This page collects calculated minimum direct gap, ionisation energy and mean nearest-neighbour distance for 9 films with (11-20) faces. The calculations were carried out in VASP at the PBEsol level.

```
crystal              crystal structure                   film  minimum direct gap (eV)  ionisation energy (eV)  mean nearest-neighbour distance (Å)
Sc3AlN4(11-20)                    R-3m                  6.2 Å                     1.41                     3.7                                 2.00
KSn2AsBr2(11-20)                 P-6m2                  8.3 Å                     0.59                     4.0                                 2.92
Zn5Si5C5S3O2(11-20)                  –  8 Å, O at the surface                     0.49                     4.6                                 1.92
GeSnTeSe(11-20)                    R3m                  4.2 Å                     0.86                     4.7                                 2.66
HgCdTe2(11-20)                     R3m                  4.6 Å                     1.60                     5.2                                 2.74
Ga4InAs2P3(11-20)                  R3m                  6.0 Å                     0.56                     5.2                                 2.38
CdSe(11-20)                   wurtzite                  6.4 Å                     1.76                     5.9                                 2.59
ScZnAlO4(11-20)                    R3m                  8.0 Å                     3.16                     5.9                                 1.89
BeO(11-20)                    wurtzite                  5.4 Å                     5.90                     7.4                                 1.56
```

Crystals with a larger minimum direct gap tend to have a higher ionisation energy as well. Sc3AlN4(11-20) and Ga4InAs2P3(11-20) go against this. Although the minimum direct gap of Sc3AlN4(11-20) (1.41 eV) is larger than that of Ga4InAs2P3(11-20) (0.56 eV), a lower ionisation energy is obtained for Sc3AlN4(11-20): 3.7 eV against 5.2 eV. Among the listed crystals, 3 contain oxygen. Their mean ionisation energy is 6.0 eV, against 4.8 eV for the others. Among the listed crystals, the ionisation energy is highest for BeO(11-20), at 7.4 eV, and lowest for Sc3AlN4(11-20), at 3.7 eV.